**The change in volume per atom and distance to the site's neighbours of point defects in crystals that contain ruthenium**

Below are the change in volume per atom and distance to the site's neighbours of 18 point defects in crystals that contain ruthenium. All values come from calculations with PBEsol in GPAW 26.7.0.

| crystal | crystal structure | defect | change in volume (%) | mean distance to neighbours (Å) |
|---|---|---|---|---|
| RuSn2 | I4/mcm | 25% As | −4.6 | 3.152 |
| Al2Ru | I4/mmm | Ag-doped, −0.5% biaxial strain in the (001) plane, cell of 27 atoms | 0.6 | 2.809 |
| Pt3Ru5 | P-6m2 | 16.7% Au | 1.0 | 2.806 |
| TiNbRu2 | P4/mmm | 25% Ag, +1% biaxial strain in the (001) plane | 0.2 | 2.774 |
| Al2NiRu | P4/mmm | 25% Pd | 0.4 | 2.736 |
| Rh3Ru7 | P-6m2 | 11.1% Pt | 0.3 | 2.708 |
| Ga3Ru | P4_2/mnm | 8.33% Pb | 2.7 | 2.693 |
| RuSi | P2_13 | 12.5% Al | 0.4 | 2.681 |
| NiRu2 | P-3m1 | 25% Ag | 3.6 | 2.675 |
| AlRu | CsCl type | 12.5% Sc | 2.6 | 2.659 |
| AlCuRu2 | Pmn2_1 | 25% Ge | 0.2 | 2.650 |
| Al5Rh2Ru3 | C2/m | 20% Sn | 4.9 | 2.633 |
| Sc3Ir2RuP3 | Amm2 | 16.7% As | 1.6 | 2.596 |
| AlCuRu | half-Heusler | Sn-doped, cell of 24 atoms | 1.7 | 2.502 |
| ScRuP | P-62m | 16.7% S | −0.2 | 2.485 |
| LaRu3SiGe | P-6c2 | 16.7% As | 0.1 | 2.452 |
| CeRuPO | P4/nmm | 25% N | 0.1 | 2.279 |
| Nb4AlRuC2 | P-3m1 | 25% B | 0.9 | 2.226 |

The distance to the site's neighbours ranges from 2.226 Å for Nb4AlRuC2 with 25% B to 3.152 Å for RuSn2 with 25% As. In this table, the distance to the site's neighbours and the change in volume per atom show no clear relation to each other.